Here the calculated density, formation energy and volume per atom are shown for 9 crystals of space group P6_3mc. The values come from AM05 calculations carried out in SIESTA 5.4.2. No calculation is involved in the mean atomic mass, which is obtained from the formula.

```json
[
  {"crystal": "ZnPbTe2", "mean atomic mass (u)": 131.9, "density (g/cm³)": 5.9, "formation energy (eV/atom)": -0.181, "volume per atom (Å³)": 36.922},
  {"crystal": "ZnSnTe2", "mean atomic mass (u)": 109.8, "density (g/cm³)": 5.0, "formation energy (eV/atom)": -0.124, "volume per atom (Å³)": 36.291},
  {"crystal": "ZnCdTe2", "mean atomic mass (u)": 108.2, "density (g/cm³)": 5.6, "formation energy (eV/atom)": -0.295, "volume per atom (Å³)": 31.855},
  {"crystal": "KHgAs", "mean atomic mass (u)": 104.9, "density (g/cm³)": 5.3, "formation energy (eV/atom)": -0.379, "volume per atom (Å³)": 32.909},
  {"crystal": "ZnTe", "mean atomic mass (u)": 96.5, "density (g/cm³)": 5.7, "formation energy (eV/atom)": -0.278, "volume per atom (Å³)": 28.143},
  {"crystal": "KSnAs", "mean atomic mass (u)": 77.6, "density (g/cm³)": 4.0, "formation energy (eV/atom)": -0.429, "volume per atom (Å³)": 31.824},
  {"crystal": "MgZnSe2", "mean atomic mass (u)": 61.9, "density (g/cm³)": 4.1, "formation energy (eV/atom)": -0.881, "volume per atom (Å³)": 25.193},
  {"crystal": "KZnAs", "mean atomic mass (u)": 59.8, "density (g/cm³)": 3.4, "formation energy (eV/atom)": -0.314, "volume per atom (Å³)": 29.229},
  {"crystal": "KMgAs", "mean atomic mass (u)": 46.1, "density (g/cm³)": 2.3, "formation energy (eV/atom)": -0.479, "volume per atom (Å³)": 33.114}
]
```

The two ends of the formation energy column are ZnSnTe2, whose value of −0.124 eV/atom is the highest, and MgZnSe2, whose value of −0.881 eV/atom is the lowest. The mean atomic mass mostly follows the formation energy, so that a higher formation energy tends to come with a higher mean atomic mass. KSnAs and KZnAs are one counterexample. The formation energy of KZnAs (−0.314 eV/atom) is higher than that of KSnAs (−0.429 eV/atom), but the mean atomic mass of KZnAs (59.8 u) is lower than that of KSnAs (77.6 u). Among the crystals, 4 contain tellurium. Their mean formation energy is −0.220 eV/atom, compared with −0.496 eV/atom for the remaining ones.